### Table of mean nearest-neighbour distance and band gap for crystals of space group Pnma

Listed here are 9 crystals of space group Pnma with their mean nearest-neighbour distance and band gap. I obtained every value from r2SCAN+D3(BJ) calculations run in the unnamed code.

| crystal | mean nearest-neighbour distance (Å) | band gap (eV) |
|---|---|---|
| ReTe2 | 2.670 | 0.00 |
| TaTe2 | 2.786 | 0.00 |
| ZrPtSi | 2.566 | 0.00 |
| WTeSe | 2.591 | 1.07 |
| In2Se3 | 2.592 | 1.26 |
| Bi2Se3 | 2.776 | 1.30 |
| Sb2S3 | 2.503 | 1.49 |
| H4CSN2 | 1.141 | 3.68 |
| Ba2SiO4 | 1.925 | 5.44 |

I see a general tendency for the band gap to decrease as the mean nearest-neighbour distance increases. Bi2Se3 goes against this. Its mean nearest-neighbour distance is larger than that of ZrPtSi (2.776 Å against 2.566 Å), yet its band gap is larger (1.30 eV against 0.00 eV). Mean band gap: 0.36 eV for the 3 crystals that contain tellurium, 2.20 eV for the rest.